This table holds 8 point defects in crystals that contain palladium. Each row gives the distance to the site's neighbours and change in volume per atom, calculated with PBEsol in VASP.

```
crystal     crystal structure                      defect  mean distance to neighbours (Å)  change in volume (%)
Ni3PdSi4                   Pm                    16.7% Zn                            2.594                   3.4
LiMgPdSn                F-43m                      25% In                            2.822                   1.8
Pd                        fcc                    12.5% Ag                            2.754                   1.6
Cs2PdI6                 Fm-3m  Pt-doped, cell of 36 atoms                            2.676                   1.3
PdTe                NiAs type  Ag-doped, cell of 32 atoms                            2.851                   0.9
Ti2Pd3                   Cmcm                    8.33% Ag                            2.831                   0.9
ZrPd7As2               I4/mmm   W-doped, cell of 50 atoms                            2.755                  −0.5
ZrTiPd2Sn2              P-4m2                      25% Cu                            2.650                  −1.6
```

At the top of the distance to the site's neighbours scale stands Ag-doped PdTe, with 2.851 Å. At the bottom stands Ni3PdSi4 with 16.7% Zn, with 2.594 Å. Compare the distance to the site's neighbours with the change in volume per atom. No clear trend links them in this set. The distance to the site's neighbours of Pd with 12.5% Ag is 2.754 Å. The distance to the site's neighbours of W-doped ZrPd7As2 is 2.755 Å, nearly the same. Yet the change in volume per atom is 1.6 % for Pd with 12.5% Ag and −0.5 % for W-doped ZrPd7As2.